I run r2SCAN+D3(BJ) calculations in the unnamed code for 16 point defects in crystals that contain nitrogen, and the table shows the resulting maximum gap near the Fermi level and maximum shift of a host atom.

| crystal | crystal structure | defect | max. gap near the Fermi level (eV) | max. shift of a host atom (Å) |
|---|---|---|---|---|
| ZrHf2N4 | Cmcm | N vacancy (next to 3 Hf and 2 Zr), cell of 41 atoms | 0.3 | 0.107 |
| Ga4PN3 | P-43m | N-on-P antisite, cell of 64 atoms | 0.3 | 0.239 |
| SiGe3Sn2N8 | R3m | Sn vacancy (4-fold site), cell of 27 atoms | 0.5 | 0.100 |
| AlB2PN2 | Cm | N vacancy (next to 2 B), cell of 35 atoms | 0.5 | 0.595 |
| AlIn5N6 | P3m1 | Al interstitial, cell of 37 atoms | 0.6 | 1.923 |
| Ga3AsN2 | Cmc2_1 | Ga vacancy (3-fold site), cell of 35 atoms | 0.7 | 0.707 |
| GaIn3N4 | R3m | N vacancy (site 1 of 4), cell of 31 atoms | 0.9 | 0.079 |
| Y6ScGaN8 | C2/m | Ga-on-Y antisite (site 3 of 3), cell of 32 atoms | 1.0 | 0.512 |
| KMgScN2 | P-4m2 | Mg vacancy, cell of 39 atoms | 1.6 | 0.268 |
| AgCNO | Cmcm | N vacancy, cell of 31 atoms | 1.7 | 1.576 |
| Si2GeN4 | Imma | Si vacancy (4-fold site), cell of 55 atoms | 1.8 | 0.248 |
| GaN | wurtzite | H interstitial, +2% biaxial strain in the (0001) plane, cell of 37 atoms | 2.1 | 0.665 |
| YAl6GaIn4N12 | P1 | Ga-on-In antisite (site 1 of 4), cell of 24 atoms | 2.2 | 0.159 |
| Al2GaInN4 | I-4 | In-on-Ga antisite, cell of 40 atoms | 2.5 | 0.160 |
| AlBN2 | Pmc2_1 | H interstitial, cell of 65 atoms | 2.8 | 0.700 |
| Al2GaN3 | Cmc2_1 | Al-on-Ga antisite, cell of 48 atoms | 4.1 | 0.054 |

The maximum shift of a host atom is largest for the Al interstitial in AlIn5N6, at 1.923 Å, and smallest for the Al-on-Ga antisite in Al2GaN3, at 0.054 Å. The maximum gap near the Fermi level tells you little about the maximum shift of a host atom here. The two show no clear link in this table.